## A table of formation energy and density for crystals of space group P-6m2 that contain bismuth

We start with 8 crystals of space group P-6m2 that contain bismuth. Their formation energy and density were calculated with MACE-MPA-0 in MACE, and the table shows the results.

```
crystal     formation energy (eV/atom)  density (g/cm³)
Ni3SnBi                          0.006            9.944
InNi3Bi                          0.065            9.854
GaInBi2O6                       -1.575            7.875
GaInBi2Se6                      -0.366            6.104
KZn4BiO3                        -1.002            5.327
GaInBi2S6                       -0.386            5.230
K3In3Bi2                        -0.111            4.756
K3Li3Bi2                        -0.267            3.329
```

At one end of the range is Ni3SnBi, whose density is highest in the table at 9.944 g/cm³, and at the other end is K3Li3Bi2, whose density is lowest, at 3.329 g/cm³. If you compare the density with the formation energy crystal by crystal, no clear trend appears.